## Survey of crystals that contain titanium with respect to density, volume per atom, Poisson's ratio and elastic constant C12

This section reports calculated density, volume per atom, Poisson's ratio and elastic constant C12 for 9 crystals that contain titanium. All values were obtained with PET-OMat-S as implemented in UPET.

| crystal | structure | density (g/cm³) | volume per atom (Å³) | Poisson's ratio | C12 (GPa) |
|---|---|---|---|---|---|
| BaTiGa4 | P6/mmm | 5.787 | 22.2 | 0.2886 | 35 |
| TiNbMo2O10 | P4mm | 4.009 | 14.6 | 0.2538 | 48 |
| YTiSn | P4/nmm | 5.835 | 24.2 | 0.2940 | 69 |
| Zr3Ti3SiGe2 | P-62m | 6.035 | 18.1 | 0.2694 | 85 |
| TiFe | CsCl type | 6.683 | 12.9 | 0.2815 | 101 |
| Sr2TiCrO6 | P4/mmm | 5.148 | 12.0 | 0.2539 | 112 |
| TiAlWMo | P4mm | 9.263 | 15.9 | 0.3031 | 136 |
| TiCu2W | P4/mmm | 10.579 | 14.1 | 0.3435 | 147 |
| TiNb2CN2 | P-3m1 | 7.059 | 10.7 | 0.2817 | 164 |

As a rule, the crystals whose elastic constant C12 is higher are also those whose density is higher. The tendency is not without exceptions. One departure from the trend concerns Sr2TiCrO6 and YTiSn. With an elastic constant C12 of 112 GPa, Sr2TiCrO6 lies above YTiSn at 69 GPa, but its density, 5.148 g/cm³, is lower than that of YTiSn, 5.835 g/cm³. At the two ends of the range in elastic constant C12 are BaTiGa4, with 35 GPa, and TiNb2CN2, with 164 GPa.